Results for crystals of space group P3m1: elastic constant C33 and volume per atom

The elastic constant C33 and volume per atom of 8 crystals of space group P3m1 were computed at the MACE-MPA-0 level with MACE 0.3.16. The table below gives the results.

| crystal | C33 (GPa) | volume per atom (Å³) |
|---|---|---|
| Co8Ag3Ir3 | 276.4 | 13.399 |
| B2PN | 483.9 | 9.065 |
| GaBP2 | 248.7 | 15.722 |
| CoNiIrSi6 | 264.2 | 13.986 |
| BaInAuAs2 | 50.3 | 28.510 |
| MgZn5TeS5 | 117.9 | 22.055 |
| Mg3Zn2HgO6 | 173.1 | 13.088 |
| In2Ni2Au | 205.2 | 17.500 |

Of all entries, BaInAuAs2 gave the largest volume per atom (28.510 Å³) and B2PN the smallest (9.065 Å³). The volume per atom mostly fell as the elastic constant C33 rose across the table. Against this, GaBP2 had a higher elastic constant C33 than Mg3Zn2HgO6 (248.7 GPa and 173.1 GPa), while its volume per atom was larger (15.722 Å³ and 13.088 Å³).